Antimony vacancies in crystals that contain antimony compared by outward shift of the neighbours and maximum shift of a host atom

The table collects PBEsol results from VASP for the outward shift of the neighbours and maximum shift of a host atom of 8 antimony vacancies in crystals that contain antimony.

```
crystal     crystal structure                                                defect  mean outward shift of neighbours (Å)  max. shift of a host atom (Å)
In4Sb3As                  R3m            Sb vacancy (site 3 of 3), cell of 31 atoms                                -0.301                          1.026
Al5GaSb6                   Pm            Sb vacancy (site 4 of 6), cell of 23 atoms                                -0.221                          0.855
Al5GaSb2P4                 Cm           Sb vacancy (next to 4 Al), cell of 23 atoms                                -0.192                          0.826
AlGaIn2Sb4              P-4m2  Sb vacancy (next to 2 Ga and 2 In), cell of 31 atoms                                -0.185                          0.732
Al2InSb3                 P3m1            Sb vacancy (site 4 of 6), cell of 35 atoms                                -0.582                          0.634
K3Au3Sb2                 R-3m                          Sb vacancy, cell of 31 atoms                                 0.116                          0.408
LiSbS2               I4_1/amd                          Sb vacancy, cell of 31 atoms                                 0.091                          0.176
La4Sb3                  I-43d                          Sb vacancy, cell of 27 atoms                                 0.033                          0.090
```

The data show a broad trend in which the outward shift of the neighbours is smaller where the maximum shift of a host atom is larger. The Sb vacancy in Al5GaSb6 departs from this trend: its maximum shift of a host atom is larger than that of the Sb vacancy in Al2InSb3 (0.855 Å against 0.634 Å), yet its outward shift of the neighbours is larger (-0.221 Å against -0.582 Å).